9 crystals that contain oxygen. Columns: shear modulus, elastic constant C12 and elastic constant C11. Values calculated with PBEsol+U, run in VASP.

```
crystal           structure  shear modulus (GPa)  C12 (GPa)  C11 (GPa)
Cd2SeO                P-4m2                 13.6       75.4     108.01
MgO               rock salt                127.7       91.6     300.19
HfPbO3     cubic perovskite                 93.2       92.3     362.65
Sr2ZnTeO6             Fm-3m                 75.3      104.1     212.62
Ba2ZnTeO6             Fm-3m                 58.5      113.7     165.52
PbTiO3     cubic perovskite                 99.0      117.7     322.49
NiO               rock salt                108.7      119.3     379.80
TiSiO4                I-4m2                 91.5      123.7     379.48
CrPbO3     cubic perovskite                 57.4      166.4     220.88
```

Where the shear modulus is higher, the elastic constant C11 is mostly higher too. Counterexample: shear modulus of MgO is higher than that of TiSiO4 (127.7 GPa, 91.5 GPa), yet the elastic constant C11 of MgO is lower (300.19 GPa, 379.48 GPa). MgO has the highest shear modulus in the table, 127.7 GPa. Cd2SeO has the lowest, 13.6 GPa.